**Computed mean nearest-neighbour distance, maximum atomic spin moment and formation energy in a set of crystals that contain cerium**

The table below lists mean nearest-neighbour distance, maximum atomic spin moment and formation energy for 10 crystals that contain cerium, calculated with PBEsol in VASP.

| crystal | mean nearest-neighbour distance (Å) | max. spin moment of an atom (μB) | formation energy (eV/atom) |
|---|---|---|---|
| Li2Ce (cubic Laves) | 3.0359 | 1.2 | 0.3118 |
| CeBrCl2 (Pm) | 2.9089 | 1.0 | −2.1714 |
| CeAuSn (P6_3mc) | 2.8916 | 0.9 | −0.7112 |
| CeAlSn (I4_1md) | 2.8213 | 0.9 | −0.4100 |
| CePtBi (half-Heusler) | 2.9284 | 0.8 | −0.8680 |
| Ce2AsN (P3m1) | 2.4413 | 0.8 | −0.8734 |
| Ce2AuO4 (I4/mmm) | 2.2370 | 0.8 | −2.4474 |
| LaCeCu2Sn2 (P-6m2) | 2.8079 | 0.6 | −0.5261 |
| Ce2MnN2Cl2 (I4/mmm) | 2.3695 | 0.5 | −1.5615 |
| CeIr3B2 (P6/mmm) | 2.3652 | 0.5 | −0.6669 |

As a tendency, the crystals whose maximum atomic spin moment is larger also show a larger mean nearest-neighbour distance. An exception is found in CeAlSn and CePtBi: the maximum atomic spin moment of CeAlSn is larger (0.9 μB against 0.8 μB), but its mean nearest-neighbour distance of 2.8213 Å is smaller than the 2.9284 Å of CePtBi.